Below are calculated values of elastic constant C44 and volume per atom for 12 crystals that contain aluminium. The calculations used optB86b-vdW in VASP.

```
crystal       structure  C44 (GPa)  volume per atom (Å³)
AlSb        zinc blende       36.4                  29.8
KNaAl2Ge2          P4mm       13.7                  23.8
Sc4Al3Ru          Im-3m       95.2                  18.2
ScAl3        Cu3Au type       70.8                  17.1
LiAl              Fd-3m       55.1                  16.1
Al2Cu      antifluorite       63.0                  15.9
AlIr7             Fm-3m      242.1                  14.3
LiAl2Rh         Heusler      100.2                  13.6
Al2RhOs         Heusler      128.2                  13.5
Al4PN3            P-43m      116.0                  12.7
AlCo          CsCl type      145.2                  11.4
AlN         zinc blende      182.3                  10.6
```

- The elastic constant C44 is highest for AlIr7, with 242.1 GPa. It is lowest for KNaAl2Ge2, with 13.7 GPa.
- Sorting by volume per atom roughly sorts by elastic constant C44 in the opposite direction. The match is not exact.
- AlIr7 and Al4PN3 do not fit the tendency. The volume per atom is 14.3 Å³ for AlIr7 and 12.7 Å³ for Al4PN3. The elastic constant C44 is 242.1 GPa for AlIr7 and 116.0 GPa for Al4PN3, so the elastic constant C44 of AlIr7 is higher.